In this experiment 15 crystals that contain sodium were calculated with SevenNet-0 in SevenNet, and their density and mean nearest-neighbour distance are set out below. The mean atomic mass is fixed by the composition and is not an outcome of the calculations.

| crystal | structure | density (g/cm³) | mean nearest-neighbour distance (Å) | mean atomic mass (u) |
|---|---|---|---|---|
| KNaCl2 | P4/mmm | 1.948 | 3.04 | 33 |
| RbNa3F4 | Pm-3m | 2.914 | 2.54 | 29 |
| KNaTiO3 | C2/c | 2.939 | 2.09 | 26 |
| NaLiBi2F12 | R-3m | 3.756 | 2.06 | 42 |
| Na2MgGeO4 | C2/m | 4.021 | 2.07 | 26 |
| KNaNb2O6 | R3m | 4.270 | 2.07 | 34 |
| NaYSe2 | R-3m | 4.285 | 2.93 | 67 |
| Na2CuSbO4 | P-6m2 | 4.301 | 2.07 | 37 |
| Na3Li2ReO6 | C2 | 4.505 | 2.04 | 30 |
| NaLuS2 | R-3m | 4.950 | 2.75 | 66 |
| Na2TaNbO6 | Pmm2 | 5.362 | 2.07 | 42 |
| NaBiSeS | R3m | 5.484 | 2.92 | 86 |
| NaLaTi4Pb2O12 | P-42m | 6.545 | 2.10 | 48 |
| NaAg4Sb2 | R-3m | 7.260 | 2.90 | 100 |
| NaLiIr2O4 | P2/m | 9.063 | 2.16 | 60 |

No crystal in the table exceeds NaLiIr2O4 in density (9.063 g/cm³), and none falls below KNaCl2 (1.948 g/cm³). Sorting the table by density shows the mean atomic mass increasing for the most part. A departure from this is found for Na3Li2ReO6 and NaLiBi2F12. Although the density of Na3Li2ReO6 is higher (4.505 g/cm³ versus 3.756 g/cm³), its mean atomic mass is lower (30 u versus 42 u). The volume per atom of NaLiBi2F12 is 18.675 Å³, while that of Na3Li2ReO6 is 11.214 Å³. This difference outweighs the heavier atoms of NaLiBi2F12 and makes it the less dense crystal. The 3 crystals that contain potassium have a mean density of 3.052 g/cm³, the remainder one of 5.204 g/cm³. For NaYSe2 and Na2CuSbO4 the density is nearly equal (4.285 g/cm³, 4.301 g/cm³), while the mean atomic mass differs markedly (67 u, 37 u). It should be borne in mind that these calculations say nothing about whether every crystal listed can be synthesised. Some are known only on paper.